Mean nearest-neighbour distance and density calculated for crystals that contain nitrogen

The table below lists the mean nearest-neighbour distance and density of 6 crystals that contain nitrogen. All values were calculated with LDA in VASP.

<table>
<tr><th>crystal</th><th>structure</th><th>mean nearest-neighbour distance (Å)</th><th>density (g/cm³)</th></tr>
<tr><td>AlAsN2</td><td>P3m1</td><td>1.906</td><td>4.1</td></tr>
<tr><td>Al5InPN5</td><td>P3m1</td><td>1.942</td><td>3.9</td></tr>
<tr><td>HfTi6N7</td><td>I4/mmm</td><td>2.077</td><td>7.1</td></tr>
<tr><td>NbVCN</td><td>R3m</td><td>2.086</td><td>7.3</td></tr>
<tr><td>Sc3Al2InN6</td><td>C2/m</td><td>2.101</td><td>5.2</td></tr>
<tr><td>Nb2CN</td><td>Pmm2</td><td>2.229</td><td>8.0</td></tr>
</table>

In most cases, a higher density goes together with a larger mean nearest-neighbour distance. One exception: AlAsN2 has a higher density than Al5InPN5 (4.1 g/cm³ against 3.9 g/cm³), while the mean nearest-neighbour distance of AlAsN2 is smaller (1.906 Å against 1.942 Å).